# Overview of density of states near the Fermi level and substitution energy in point defects in crystals that contain hafnium

This table collects calculated density of states near the Fermi level and substitution energy for 14 point defects in crystals that contain hafnium, obtained with PBE in VASP 6.6.1.

```
crystal    crystal structure                                                             defect  DOS within 0.4 eV of the Fermi level (states/eV per atom)  substitution energy (eV)
ZrHf2TiN4               P2/m                                         Nb-doped, cell of 32 atoms                                                      0.383                     1.117
HfN                rock salt                                         Bi-doped, cell of 32 atoms                                                      0.302                     7.567
HfTiH4                  R-3m                                          V-doped, cell of 24 atoms                                                      0.440                     1.142
HfTi3                 P4/mmm                                         Mo-doped, cell of 32 atoms                                                      1.676                     0.169
ZrHfAs2                P-6m2                                         Sn-doped, cell of 32 atoms                                                      0.346                     1.608
Hf7TiC4N4               Pmm2                                         Zr-doped, cell of 32 atoms                                                      0.197                     0.154
Hf6NiSb2               P-62m                                         Cd-doped, cell of 27 atoms                                                      0.738                     1.899
HfTi2NbN4               P3m1                                         Mo-doped, cell of 32 atoms                                                      0.422                     2.612
ZrHfCN                   R3m                                         Mo-doped, cell of 28 atoms                                                      0.233                     2.511
HfTiSi4                 P2/c                                         Nb-doped, cell of 24 atoms                                                      0.292                    −0.138
HfPd2                 I4/mmm                                         Pt-doped, cell of 27 atoms                                                      0.538                    −0.515
HfMoC                   P3m1                                         Mn-doped, cell of 27 atoms                                                      0.558                     1.477
HfOs                    R-3m  Nb-doped, +2% biaxial strain in the (111) plane, cell of 32 atoms                                                      0.227                     1.145
HfNbCN                   R3m                                         Mo-doped, cell of 28 atoms                                                      0.330                     1.447
```

The highest density of states near the Fermi level in the table belongs to Mo-doped HfTi3 (1.676 states/eV per atom), the lowest to Zr-doped Hf7TiC4N4 (0.197 states/eV per atom). The data give no sign of a clear connection between density of states near the Fermi level and substitution energy. Neutral defects are assumed throughout, and atoms are exchanged with the pure elements in computing their energies.